### Calculated mean nearest-neighbour distance and formation energy for crystals of space group I4/mmm that contain germanium

For 8 crystals of space group I4/mmm that contain germanium, the mean nearest-neighbour distance and formation energy given here come from SevenNet-l3i5 calculations run in SevenNet 0.13.0.

```
crystal     mean nearest-neighbour distance (Å)  formation energy (eV/atom)
SrAg2Ge2                                 2.7572                       -0.35
LaCu2Ge2                                 2.6335                       -0.56
SrNi2Ge2                                 2.5644                       -0.53
Ge2BC2                                   1.6781                        0.82
Ge2SnSe3                                 2.8240                       -0.27
TaGe3                                    2.7356                        0.16
SiGe2SnPb8                               3.0836                        0.17
SrCd2Ge2                                 2.8528                       -0.32
```

Ge2BC2 has the highest formation energy in the table (0.82 eV/atom), and LaCu2Ge2 has the lowest formation energy (-0.56 eV/atom). In this set, mean nearest-neighbour distances and formation energies vary without any clear connection.